Table: outward shift of the neighbours, maximum shift of a host atom and defect formation energy for point defects in crystals that contain palladium

This table lists the outward shift of the neighbours, maximum shift of a host atom and defect formation energy of 7 point defects in crystals that contain palladium. All values were calculated with r2SCAN+rVV10 in the unnamed plane-wave code.

```
crystal      crystal structure                                             defect  mean outward shift of neighbours (Å)  max. shift of a host atom (Å)  defect formation energy (eV)
Rb4Ni3Pd3S8                 C2  Ni-on-Pd antisite (site 3 of 3), cell of 36 atoms                                 −0.13                          0.144                         −0.09
NbCuPd6                 P4/mmm                       Nb vacancy, cell of 31 atoms                                  0.00                          0.023                          3.69
K2PdC2                   P-3m1                       Pd vacancy, cell of 29 atoms                                  0.01                          0.099                          1.47
PdF5                      C2/c          F vacancy (site 3 of 3), cell of 35 atoms                                  0.03                          0.136                         −0.11
PdSe2                     Pa-3                Pd-on-Se antisite, cell of 24 atoms                                  0.04                          0.168                          1.75
NiPdGe                  P4/nmm                Pd-on-Ge antisite, cell of 24 atoms                                  0.09                          0.275                          2.34
Pd3Pb2As                  R-3m                Pb-on-Pd antisite, cell of 24 atoms                                  0.11                          0.231                          1.63
```

Start with the extremes. The Nb vacancy in NbCuPd6 has the highest defect formation energy in the table, at 3.69 eV. The F vacancy in PdF5 has the lowest, at −0.11 eV. Now compare outward shift of the neighbours and defect formation energy. In this table there is no clear relation between them. These are neutral defects. Their energies are given for atoms exchanged with the pure elements.